Each of the 11 point defects in crystals that contain gallium in the table was calculated with r2SCAN in VASP 6.6.1, and the columns give the maximum shift of a host atom and density of states near the Fermi level that came out.

<table>
<tr><th>crystal</th><th>crystal structure</th><th>defect</th><th>max. shift of a host atom (Å)</th><th>DOS within 0.4 eV of the Fermi level (states/eV per atom)</th></tr>
<tr><td>Nb6AlGa</td><td>Pm-3</td><td>Nb-on-Ga antisite, cell of 32 atoms</td><td>0.044</td><td>1.07</td></tr>
<tr><td>ScTaGa2Pt2</td><td>Pmc2_1</td><td>Ga-on-Sc antisite, cell of 24 atoms</td><td>0.405</td><td>0.56</td></tr>
<tr><td>Mn2AlGaSn2</td><td>P4mm</td><td>Sn vacancy (next to 4 Al, 1 Ga and 4 Mn), cell of 23 atoms</td><td>0.101</td><td>0.48</td></tr>
<tr><td>YGa3</td><td>Cu3Au type</td><td>Y interstitial, cell of 33 atoms</td><td>0.708</td><td>0.39</td></tr>
<tr><td>GaInTe2</td><td>R-3m</td><td>Ga-on-Te antisite, cell of 28 atoms</td><td>0.207</td><td>0.33</td></tr>
<tr><td>Li2GaRh</td><td>F-43m</td><td>Rh vacancy, cell of 31 atoms</td><td>0.216</td><td>0.33</td></tr>
<tr><td>Mg2Ga3Ru</td><td>R-3m</td><td>Ga-on-Ru antisite, cell of 24 atoms</td><td>0.068</td><td>0.31</td></tr>
<tr><td>AlGaCu</td><td>half-Heusler</td><td>Cu-on-Ga antisite, cell of 24 atoms</td><td>0.070</td><td>0.28</td></tr>
<tr><td>LiGa</td><td>Fd-3m</td><td>Ga-on-Li antisite, cell of 32 atoms</td><td>0.036</td><td>0.14</td></tr>
<tr><td>Ga6PN5</td><td>P3m1</td><td>Li interstitial, cell of 37 atoms</td><td>0.110</td><td>0.09</td></tr>
<tr><td>SrGa2H2</td><td>P-3m1</td><td>Ga vacancy, cell of 39 atoms</td><td>0.431</td><td>0.09</td></tr>
</table>

The 3 crystals that contain aluminium have a mean density of states near the Fermi level of 0.61 states/eV per atom, the others one of 0.28 states/eV per atom. We looked for a trend between the maximum shift of a host atom and the density of states near the Fermi level here and found none worth stating.